For 8 crystals that contain germanium, effective electron masses were calculated with r2SCAN+D3(BJ) in VASP 6.6.1 and are tabulated below. Relaxation of the structures was done earlier with PBE. Only the mean atomic mass is not a calculated quantity, as it is set by the formula.

```
crystal	structure	mean atomic mass (u)	electron mass (mₑ)
SiGe2SnO8	P1	35.0	0.54
GeO2	I4/mmm	34.9	0.35
Ge3N4	P6_3/m	39.1	0.23
Si3GeO8	C2/m	23.7	0.43
MgGeO3	C2/m	29.0	0.36
ZnCdGe2O6	R3	41.9	0.22
SiGeSn2O8	P2/m	38.8	0.24
GeO2	I-4m2	34.9	0.52
```

A higher mean atomic mass mostly goes with a smaller effective electron mass. This does not hold for SiGe2SnO8 and MgGeO3. Although SiGe2SnO8 has the higher mean atomic mass (35.0 u against 29.0 u), its effective electron mass of 0.54 mₑ is larger than the 0.36 mₑ of MgGeO3.